Degree of spin polarisation near the Fermi level, formation energy and Fermi velocity computed for crystals that contain cobalt

What follows are calculated degree of spin polarisation near the Fermi level, formation energy and Fermi velocity for 7 crystals that contain cobalt. I did the calculations in VASP at the PBEsol level. Unlike the other columns, the mean atomic mass needs no calculation. The formula determines it.

\begin{tabular}{lrrrr}
\hline
crystal & degree of spin polarisation (\%) & mean atomic mass (u) & formation energy (eV/atom) & mean Fermi velocity (×10⁵ m/s) \\
\hline
Mn2FeCo (P4/mmm) & 75.0 & 56.16 & 0.05 & 2.428 \\
CoPdGe2 (Pmm2) & 52.1 & 77.65 & -0.26 & 2.940 \\
NbCo2 (CdI2 type) & 50.9 & 70.26 & 0.25 & 3.014 \\
Fe2CoAg (Pmmm) & 48.2 & 69.62 & 0.25 & 3.381 \\
Co2Ru (CdI2 type) & 23.7 & 72.98 & 0.18 & 3.340 \\
CoRhRu (P3m1) & 15.1 & 87.64 & 0.12 & 3.891 \\
CoIrRu (P3m1) & 12.0 & 117.41 & 0.09 & 4.109 \\
\hline
\end{tabular}

I get the highest degree of spin polarisation near the Fermi level for Mn2FeCo (75.0 %) and the lowest degree of spin polarisation near the Fermi level for CoIrRu (12.0 %). I see a general trend: a higher Fermi velocity usually comes with a lower degree of spin polarisation near the Fermi level. Compare Fe2CoAg with Co2Ru. The Fermi velocity of Fe2CoAg is 3.381 ×10⁵ m/s, that of Co2Ru 3.340 ×10⁵ m/s, but the degree of spin polarisation near the Fermi level of Fe2CoAg, 48.2 %, is higher than that of Co2Ru, 23.7 %. For the 3 crystals that contain ruthenium I get a mean degree of spin polarisation near the Fermi level of 16.9 %, against 56.5 % for all the others.